Computed band gap and effective electron mass: crystals of three elements

For 15 crystals of three elements, band gap and effective electron mass were calculated with PBEsol+D3(BJ), using SIESTA. The structures used here are PBEsol relaxations. Unlike the other columns, mean atomic mass needs no calculation beyond the formula.

```
crystal             band gap (eV)  electron mass (mₑ)  mean atomic mass (u)
GaCuTe2 (I-42d)              0.47                0.05                  97.1
Ga2BP3 (Imm2)                0.69                0.33                  40.5
SrLi4N2 (I4_1/amd)           0.99                0.26                  20.5
La4S3O3 (P2/m)               1.08                0.74                  70.0
GaB2Sb3 (Cc)                 0.43                0.28                  76.1
Si2GeO6 (C222)               4.28                0.59                  25.0
AlInAs2 (P-4m2)              0.75                0.06                  72.9
Zn4HgS5 (R3m)                1.05                0.14                  62.2
Li3Ag2F5 (Immm)              0.84                0.86                  33.2
MgAl2C2 (P-3m1)              1.63                0.36                  20.5
KCuS2 (Cmcm)                 0.66                0.63                  41.7
ZnSiN2 (R-3m)                2.42                0.45                  30.4
SrMgF4 (P4/mmm)              5.67                0.51                  31.3
SrZnF4 (P4/mmm)              4.23                0.47                  38.2
NaBiS2 (Cmmm)                0.94                0.13                  74.0
```

- The mean atomic mass and the band gap tend to move in opposite directions: a higher mean atomic mass mostly comes with a smaller band gap.
- Compare SrZnF4 and SrLi4N2: the mean atomic mass is higher for SrZnF4 (38.2 u, against 20.5 u), but the band gap is larger (4.23 eV, against 0.99 eV).
- Band gap ranges from 0.43 eV for GaB2Sb3 to 5.67 eV for SrMgF4.